## Crystals that contain oxygen: computed density, Young's modulus, mean nearest-neighbour distance and bulk modulus

We calculated the density, Young's modulus, mean nearest-neighbour distance and bulk modulus of 15 crystals that contain oxygen. The method was SevenNet-0, and the program was SevenNet 0.13.0. The results are in the table. These were calculated crystals. The calculations did not show that all can be made, and some exist only on paper.

| crystal | structure | density (g/cm³) | Young's modulus (GPa) | mean nearest-neighbour distance (Å) | bulk modulus (GPa) |
|---|---|---|---|---|---|
| TiSiO4 | Fmmm | 1.797 | 54.2 | 1.69 | 98.32 |
| ZnBe3SO3 | Pm | 3.531 | 145.2 | 1.72 | 104.38 |
| Sr2Ca2As2O | Imm2 | 3.897 | 49.7 | 2.67 | 42.52 |
| Sr2CaO3 | P-3m1 | 4.429 | 133.0 | 2.53 | 85.93 |
| Sr3MgO4 | P4/mmm | 4.551 | 132.2 | 2.32 | 84.91 |
| Na2NbSbO6 | R-3 | 4.860 | 181.6 | 2.08 | 133.21 |
| MgAs2O6 | P-42_1m | 4.902 | 199.0 | 1.81 | 143.78 |
| BaSrTiNbO6 | P4/mmm | 5.718 | 202.9 | 2.17 | 158.90 |
| TaNbV2O8 | Pm | 5.937 | 138.7 | 1.94 | 126.75 |
| WTeO6 | P4/mmm | 5.967 | 285.2 | 1.92 | 177.65 |
| LaSnO | P4/nmm | 6.446 | 37.0 | 2.61 | 54.04 |
| La2AlRuO6 | R-3 | 6.930 | 114.2 | 2.04 | 174.44 |
| TiTaO4 | P2_1/c | 7.021 | 197.5 | 2.01 | 197.46 |
| BaSn2PbO6 | Pmm2 | 7.744 | 182.2 | 2.21 | 125.80 |
| Bi2SeO2 | I4/mmm | 9.206 | 66.1 | 2.54 | 76.25 |

- A higher Young's modulus generally went with a higher bulk modulus. This was a tendency, not a strict rule.
- BaSn2PbO6 went against this. Its Young's modulus was higher than that of La2AlRuO6 (182.2 GPa against 114.2 GPa). Yet its bulk modulus was lower: 125.80 GPa against 174.44 GPa.
- WTeO6 had the highest Young's modulus in the table, 285.2 GPa. LaSnO had the lowest, 37.0 GPa.